Crystals that contain magnesium compared by density, band gap and volume per atom

Take 11 crystals that contain magnesium. Their density, band gap and volume per atom, as listed below, were obtained from HSE06 calculations in VASP 6.6.1. One column is different. The mean atomic mass comes from the formula, not from the calculations.

| crystal | density (g/cm³) | mean atomic mass (u) | band gap (eV) | volume per atom (Å³) |
|---|---|---|---|---|
| MgGeBi2 (I-42d) | 6.2 | 129 | 0.0 | 34.214 |
| MgHgTe2 (P-4m2) | 5.8 | 120 | 1.4 | 34.519 |
| MgHgS2 (P3m1) | 4.9 | 72 | 1.8 | 24.337 |
| MgZn3Se4 (P-4m2) | 4.7 | 67 | 2.6 | 23.889 |
| MgGa2SiAs4 (I-4) | 4.4 | 61 | 1.3 | 23.128 |
| CsMg4As2P (P4/mmm) | 3.2 | 51 | 2.0 | 26.325 |
| KMg4As2P (P4/mmm) | 2.7 | 40 | 1.8 | 24.779 |
| Mg2AlCuS4 (I-42m) | 2.7 | 33 | 3.5 | 20.543 |
| CaMg2S3 (P-3m1) | 2.7 | 31 | 3.9 | 19.256 |
| MgSiO3 (Cmcm) | 4.1 | 20 | 7.1 | 8.079 |
| MgSiO3 (R-3) | 3.8 | 20 | 8.2 | 8.728 |

The mean atomic mass and the density tend to move together. A higher mean atomic mass usually comes with a higher density. There can be exceptions. Compare KMg4As2P with MgSiO3 (Cmcm). The mean atomic mass is 40 u for KMg4As2P and 20 u for MgSiO3 (Cmcm). The density is 2.7 g/cm³ for KMg4As2P and 4.1 g/cm³ for MgSiO3 (Cmcm). So here the trend breaks, since the density of KMg4As2P is lower. Here KMg4As2P loses to MgSiO3 (Cmcm) in density. Its atoms are heavier, so that cannot be it. Its atoms take more room, at 24.779 Å³ each against 8.079 Å³. Since density is mean atomic mass over volume per atom, that settles it.